Calculated electron affinity and ionisation energy for 12 sheets that contain sulfur are tabulated here. Method: HSE06, program: VASP 6.6.1. Relaxation was done separately, with PBE+D3(BJ), ahead of these calculations.

| crystal | form | electron affinity (eV) | ionisation energy (eV) |
|---|---|---|---|
| WS2 | 3 layers | 3.82 | 5.5 |
| Sb4Se3S3 | 2 layers | 4.90 | 5.6 |
| PtS2 | 4 layers | 4.81 | 5.7 |
| Ga2SeS | 2 layers | 3.47 | 6.1 |
| Bi2Se2S | single layer | 4.87 | 6.4 |
| Hf2SeS3 | single layer | 4.91 | 6.5 |
| InS | turned 180°, S over a hollow | 4.37 | 6.6 |
| ScAgP2S6 | 2 layers | 3.77 | 6.8 |
| ZrHfS4 | 2 layers | 5.07 | 6.9 |
| ZrS2 | 2 layers | 5.10 | 6.9 |
| ZrSnS4 | single layer | 6.05 | 7.2 |
| SnS2 | parallel, S over Sn | 5.15 | 7.3 |

The electron affinity ranges from 3.47 eV for Ga2SeS to 6.05 eV for ZrSnS4. The ionisation energy and the electron affinity tend to rise together, with some exceptions. The comparison between ScAgP2S6 and Sb4Se3S3 breaks the pattern. The ionisation energy is 6.8 eV for ScAgP2S6 and 5.6 eV for Sb4Se3S3, but the electron affinity of ScAgP2S6, 3.77 eV, is smaller than the 4.90 eV found for Sb4Se3S3. Crystals that contain zirconium, 3 in all, show a mean electron affinity of 5.41 eV. For the others the mean is 4.45 eV.